**Comparing Sommerfeld coefficient and quasiparticle mass enhancement across crystals that contain nitrogen**

The following table covers 8 crystals that contain nitrogen. It shows their calculated Sommerfeld coefficient and quasiparticle mass enhancement, obtained with PBEsol+DMFT in w2dynamics. The crystal structures were relaxed beforehand with r2SCAN, a different method from the one used for these values. The calculations assume a paramagnet at 600 K.

| crystal | structure | Sommerfeld coefficient γ (mJ/(K²·mol of atoms)) | mass enhancement |
|---|---|---|---|
| TaNbN2 | P-3m1 | 0.65 | 1.060 |
| Ta2RuCN2 | Pm | 1.52 | 1.128 |
| TiTaVN3 | P-6 | 0.80 | 1.191 |
| ZrMoN2 | P-6m2 | 1.09 | 1.053 |
| Sc2TiN3 | P-3m1 | 0.54 | 1.118 |
| VMoN | Imma | 1.47 | 1.262 |
| ZrV3N4 | Pm-3m | 4.26 | 2.217 |
| ZrTaNb2N4 | P3m1 | 0.47 | 1.029 |

Of all the crystals here, ZrV3N4 has the largest quasiparticle mass enhancement, with 2.217. The smallest quasiparticle mass enhancement is found for ZrTaNb2N4, with 1.029. Compare the columns for quasiparticle mass enhancement and Sommerfeld coefficient. Where the quasiparticle mass enhancement is larger, the Sommerfeld coefficient is mostly larger too. Sc2TiN3 and ZrMoN2 go against this tendency. Sc2TiN3 has the larger quasiparticle mass enhancement of the two (1.118 and 1.053), but its Sommerfeld coefficient of 0.54 mJ/(K²·mol of atoms) is smaller than that of ZrMoN2, which is 1.09 mJ/(K²·mol of atoms). For the quasiparticle mass enhancement, a mean of 1.557 holds for the 3 crystals that contain vanadium, and a mean of 1.078 for the others.